## Calculated maximum atomic spin moment, maximum gap near the Fermi level and defect formation energy of point defects in crystals that contain silicon

The table lists the maximum atomic spin moment, maximum gap near the Fermi level and defect formation energy of 6 point defects in crystals that contain silicon. All values were calculated with PBE in GPAW 26.7.0.

| crystal | crystal structure | defect | max. spin moment of an atom (μB) | max. gap near the Fermi level (eV) | defect formation energy (eV) |
|---|---|---|---|---|---|
| SiO2 | C2 | Si vacancy (site 2 of 3), cell of 23 atoms | 0.5 | 4.44 | 7.686 |
| HfSiGe2O8 | P2 | Ge vacancy (site 2 of 2), cell of 23 atoms | 0.4 | 2.53 | 9.985 |
| SiC7 | P-42m | H interstitial, +0.8% biaxial strain in the (001) plane, cell of 33 atoms | 0.2 | 1.01 | 2.559 |
| Si2GeN4 | Pm | Si vacancy (site 4 of 4), cell of 27 atoms | 0.2 | 2.37 | 10.120 |
| Mg2SiGeN4 | Pc | Ge-on-N antisite (site 2 of 4), cell of 32 atoms | 0.2 | 1.65 | 5.753 |
| Si4GeSnN8 | Pm | N vacancy (site 1 of 8), cell of 27 atoms | 0.1 | 0.87 | 1.835 |

The defect formation energy is highest for the Si vacancy in Si2GeN4 and lowest for the N vacancy in Si4GeSnN8. The defect formation energy tends to be higher in crystals whose maximum gap near the Fermi level is larger. An exception is the Si vacancy in SiO2. Its maximum gap near the Fermi level is larger than that of the Si vacancy in Si2GeN4 (4.44 eV against 2.37 eV), but its defect formation energy is lower: 7.686 eV against 10.120 eV. We consider neutral defects only. The energies assume that atoms are exchanged with the pure elements.